## Crystals that contain zirconium and their calculated volumes per atom

For 15 crystals that contain zirconium, the volumes per atom given below were calculated at the PET-OMat-S+D3(BJ) level using UPET. The mean atomic mass column follows from the formulas and is not an outcome of the calculations.

```
crystal              volume per atom (Å³)  mean atomic mass (u)
ZrHfSe4 (P-3m1)                      24.3                    98
Zr2HfSe6 (P-31m)                     24.3                    93
ZrSe2 (P2_1/c)                       22.5                    83
Zr3TiSe8 (Pmm2)                      24.7                    79
ZrHfSn2Se4S4 (C2/m)                  23.8                    79
ZrSeS (P-3m1)                        23.1                    67
Ba2ZrTiO6 (Pmm2)                     14.1                    51
Zr3HfO8 (Amm2)                       11.2                    48
Zr3HfO8 (P-4m2)                      11.2                    48
ZrSiS4 (P2/m)                        20.0                    41
Sr2ZrTiO6 (P4/mmm)                   13.1                    41
ZrSiGeN4 (Cm)                        11.0                    35
ZrSiO4 (Cmmm)                        10.4                    31
ZrTi3O8 (Pmmm)                       11.1                    30
ZrSi3O8 (Pmmm)                        9.3                    25
```

In terms of volume per atom, Zr3TiSe8 (24.7 Å³) and ZrSi3O8 (9.3 Å³) mark the two ends of the range. The table shows a tendency for volume per atom and mean atomic mass to increase together: where the volume per atom is larger, the mean atomic mass is mostly higher. The tendency does not hold for ZrSiS4 compared with Zr3HfO8 (Amm2). Although the volume per atom of ZrSiS4 is larger, 20.0 Å³ as opposed to 11.2 Å³, its mean atomic mass of 41 u is lower than the 48 u of Zr3HfO8 (Amm2). Separating the table into the 6 crystals that contain selenium and the rest gives mean values of volume per atom of 23.8 Å³ and 12.4 Å³, respectively.